For 11 crystals that contain indium, the formation energy and mean nearest-neighbour distance given below were obtained from PET-OMat-S calculations carried out in UPET. Calculations of this kind do not show whether all of these crystals can be made, and some of them exist only on paper.

```
crystal       structure  formation energy (eV/atom)  mean nearest-neighbour distance (Å)
Sc4AlInN6            C2                     -1.4054                                 2.18
Sc6In2CN          Fm-3m                     -0.9347                                 2.44
Al3Ga2InAsP5         Cm                     -0.4535                                 2.41
Al3GaIn2P6           Cm                     -0.4390                                 2.41
Ga3In4As7           R3m                     -0.2500                                 2.57
In6Sb5As           P3m1                     -0.1228                                 2.82
AlIn2Sb3           C222                     -0.1152                                 2.77
InAu2          P6_3/mmc                     -0.1019                                 2.84
Ga3In2TlSb6        Pmm2                     -0.0697                                 2.76
In2Bi          P6_3/mmc                     -0.0228                                 3.25
In2CuAg           P-6m2                      0.0686                                 2.84
```

A higher formation energy is, for most entries, accompanied by a larger mean nearest-neighbour distance. This does not apply to every pair. Ga3In2TlSb6 has a higher formation energy than In6Sb5As (-0.0697 eV/atom and -0.1228 eV/atom) and nevertheless a smaller mean nearest-neighbour distance (2.76 Å and 2.82 Å).